## Calculated density and mean nearest-neighbour distance for crystals of space group P-3m1 that contain nitrogen

The following density and mean nearest-neighbour distance values were obtained from GPAW calculations with rSCAN. The set comprised 7 crystals of space group P-3m1 that contain nitrogen. The mean atomic mass was not a result of the calculations. It followed from the chemical formula.

```
crystal     density (g/cm³)  mean nearest-neighbour distance (Å)  mean atomic mass (u)
LuYN2                  8.71                                 2.40                 72.97
TiMoN2                 7.31                                 2.13                 42.96
RuMoN2                 9.50                                 2.15                 56.26
AlMoN2                 6.85                                 2.05                 37.74
Ta3Nb3C2N4            11.54                                 2.18                 75.13
CrMoN2                 8.14                                 2.06                 43.99
VMoN2                  7.84                                 2.09                 43.73
```

The largest mean nearest-neighbour distance in the table belonged to LuYN2, at 2.40 Å, and the smallest to AlMoN2, at 2.05 Å. In most cases, the crystals with the higher mean atomic mass also showed the larger mean nearest-neighbour distance. The trend did not hold for CrMoN2 compared with TiMoN2. Although CrMoN2 had the higher mean atomic mass (43.99 u versus 42.96 u), its mean nearest-neighbour distance (2.06 Å) was smaller than that of TiMoN2 (2.13 Å).